## Gap between filled and empty levels and maximum shift of a host atom for a set of point defects in crystals that contain oxygen

I calculated the gap between filled and empty levels and maximum shift of a host atom of 8 point defects in crystals that contain oxygen with PBEsol, using the unnamed plane-wave code, and collected the results in the table below.

```
crystal,crystal structure,defect,gap between filled and empty levels (eV),max. shift of a host atom (Å)
Zn2CdO3,Cmc2_1,"Cd interstitial, cell of 25 atoms",0.134,1.927
Ga3PO7,R3m,"O interstitial, cell of 34 atoms",2.278,0.674
Ga2O3,C2/m,"Ga vacancy (4-fold site), cell of 29 atoms",0.020,0.144
CdO,P4_2/mnm,"O interstitial, cell of 33 atoms",0.000,0.840
Zr2HfGeO8,Pm,"Li interstitial, cell of 25 atoms",0.000,0.348
Sc2GaInO6,R3,"In-on-Sc antisite (site 1 of 2), cell of 40 atoms",3.107,0.069
MgCr2O4,I4_1/amd,"Mg vacancy, cell of 27 atoms",0.000,0.083
Mg2TiGeO6,R3,"Ti-on-Mg antisite (site 2 of 2), cell of 40 atoms",0.000,0.090
```

Knowing the gap between filled and empty levels of a crystal in this table tells little about its maximum shift of a host atom. Of the crystals in the table, 3 contain gallium. Their mean gap between filled and empty levels is 1.802 eV, while the others average 0.027 eV.